**Comparison of density of states near the Fermi level, mean nearest-neighbour distance and density across crystals of two elements**

Calculations with LAK in VASP gave the density of states near the Fermi level, mean nearest-neighbour distance and density of the 10 crystals of two elements shown below. The column of mean atomic mass derives from composition alone.

| crystal | structure | DOS within 0.2 eV of the Fermi level (states/eV per atom) | mean atomic mass (u) | mean nearest-neighbour distance (Å) | density (g/cm³) |
|---|---|---|---|---|---|
| HfAu2 | I4/mmm | 0.529 | 190.81 | 2.93 | 16.6 |
| NbPd3 | I4/mmm | 0.500 | 103.04 | 2.83 | 10.4 |
| W4Mo3 | Fmmm | 0.439 | 146.17 | 2.77 | 14.8 |
| AlPd | CsCl type | 0.308 | 66.70 | 2.68 | 7.5 |
| PtIr3 | P2/m | 1.149 | 192.94 | 2.66 | 20.8 |
| Al2Pd | antifluorite | 0.372 | 53.46 | 2.58 | 5.0 |
| VGe | P2_13 | 0.475 | 61.79 | 2.48 | 7.0 |
| Cr3Si | Pm-3n | 0.660 | 46.02 | 2.33 | 6.6 |
| Nb2C | P-31m | 0.400 | 65.94 | 2.21 | 7.6 |
| TcN | Pm-3m | 0.651 | 55.50 | 2.03 | 8.3 |

- At the two ends of the range in mean nearest-neighbour distance stand HfAu2, with 2.93 Å, and TcN, with 2.03 Å.
- Crystals with a higher mean atomic mass tend to have a larger mean nearest-neighbour distance as well.
- The trend does not hold for PtIr3 against NbPd3. Although PtIr3 has a higher mean atomic mass, 192.94 u compared with 103.04 u, its mean nearest-neighbour distance of 2.66 Å is smaller than the 2.83 Å of NbPd3.